### Crystals of space group Pm-3n: densities of states near the Fermi level

The densities of states near the Fermi level of 7 crystals of space group Pm-3n were obtained from WC calculations run in FLEUR MaX-R8.1, and the results are tabulated here. The calculations used structures previously relaxed with r2SCAN. The mean atomic mass was taken from the formula and was not calculated.

```json
[
  {"crystal": "Mo3Sn", "DOS within 0.2 eV of the Fermi level (states/eV per atom)": 0.6, "mean atomic mass (u)": 101.64},
  {"crystal": "Re3Si", "DOS within 0.2 eV of the Fermi level (states/eV per atom)": 0.9, "mean atomic mass (u)": 146.68},
  {"crystal": "Re3Sn", "DOS within 0.2 eV of the Fermi level (states/eV per atom)": 1.0, "mean atomic mass (u)": 169.34},
  {"crystal": "Ta3Si", "DOS within 0.2 eV of the Fermi level (states/eV per atom)": 1.1, "mean atomic mass (u)": 142.73},
  {"crystal": "Ti3Ir", "DOS within 0.2 eV of the Fermi level (states/eV per atom)": 1.4, "mean atomic mass (u)": 83.96},
  {"crystal": "Zr3Sn", "DOS within 0.2 eV of the Fermi level (states/eV per atom)": 1.4, "mean atomic mass (u)": 98.10},
  {"crystal": "V3Si", "DOS within 0.2 eV of the Fermi level (states/eV per atom)": 1.5, "mean atomic mass (u)": 45.23}
]
```

Where the mean atomic mass was higher, the density of states near the Fermi level was usually lower. The tendency did not hold for Re3Sn and Mo3Sn. Re3Sn had a mean atomic mass of 169.34 u and a density of states near the Fermi level of 1.0 states/eV per atom, while Mo3Sn had 101.64 u and 0.6 states/eV per atom, so the higher mean atomic mass came with the higher density of states near the Fermi level. The highest density of states near the Fermi level in the table, 1.5 states/eV per atom, was found for V3Si. The lowest, 0.6 states/eV per atom, was found for Mo3Sn.